# Calculated maximum atomic spin moment and density of states near the Fermi level for films that contain copper

The maximum atomic spin moment and density of states near the Fermi level of 11 films that contain copper were computed at the PBEsol level with GPAW 26.7.0. The table below collects the results. Before these calculations, the structures had been relaxed with PBE.

| crystal | crystal structure | film | max. spin moment of an atom (μB) | DOS within 0.2 eV of the Fermi level (states/eV per atom) |
|---|---|---|---|---|
| Fe3Cu2(001) | – | 9 Å, Cu at the surface | 2.4 | 0.81 |
| CoCu2(110) | fluorite | 7.8 Å | 1.9 | 1.63 |
| CoCu(100) | C2/m | 8.2 Å | 1.7 | 0.97 |
| Al3Co5Cu5Sn2(100) | – | 7 Å, Sn at the surface | 1.3 | 0.92 |
| AlCoCu(110) | half-Heusler | 7.8 Å | 1.3 | 0.86 |
| CeCu2Ge2(100) | I4/mmm | 4.2 Å | 0.8 | 1.86 |
| CeCu2SiGe(100) | I4mm | 4.1 Å | 0.8 | 1.88 |
| Ni3CuPt2(110) | – | 12 Å, Cu at the surface | 0.8 | 1.52 |
| CeCuAgGe2(100) | I-4m2 | 4.2 Å | 0.7 | 1.67 |
| MgCu2O3(010) | Pmmn | 9.5 Å | 0.3 | 0.47 |
| Ti2CuSi(010) | – | 7 Å, Cu at the surface | 0.0 | 1.12 |

Comparing density of states near the Fermi level with maximum atomic spin moment for these crystals gave no clear tendency in either direction. Averaged over the 3 crystals that contain germanium, the density of states near the Fermi level was 1.80 states/eV per atom. For the remaining crystals the mean was 1.04 states/eV per atom.